# Maximum atomic spin moment and maximum shift of a host atom of point defects in crystals that contain magnesium

The table lists the maximum atomic spin moment and maximum shift of a host atom of 10 point defects in crystals that contain magnesium. All values were calculated with PBEsol in the unnamed plane-wave code.

```
crystal      crystal structure                                                       defect  max. spin moment of an atom (μB)  max. shift of a host atom (Å)
MgHfFe2Re2                  Pm                   Re vacancy (site 3 of 4), cell of 35 atoms                              1.44                           0.11
Mg2Co3Ni3C2              P-4m2  Co-on-Mg antisite (next to 4 Co and 8 Ni), cell of 40 atoms                              2.08                           0.17
MgTiCo6C2               P4/mmm                                  C vacancy, cell of 39 atoms                              0.47                           0.18
MgZnO2                      Cm                   Zn vacancy (site 1 of 4), cell of 31 atoms                              0.41                           0.21
Mg6NiO8                  Fm-3m                            Mg interstitial, cell of 31 atoms                              0.79                           0.24
Mg2SeS                   P-4m2                                 Mg vacancy, cell of 31 atoms                              0.28                           0.32
MgFe4GeO8                F-43m                                 Fe vacancy, cell of 27 atoms                              3.61                           0.34
Mg4SiGeO8                  I-4                                 Mg vacancy, cell of 27 atoms                              0.28                           0.39
MgO                  rock salt                             F interstitial, cell of 55 atoms                              0.57                           0.78
MgMnTeO6                  P312                            Mn interstitial, cell of 28 atoms                              2.32                           2.10
```

Looking at the maximum atomic spin moment and the maximum shift of a host atom together, we find no clear relation between them.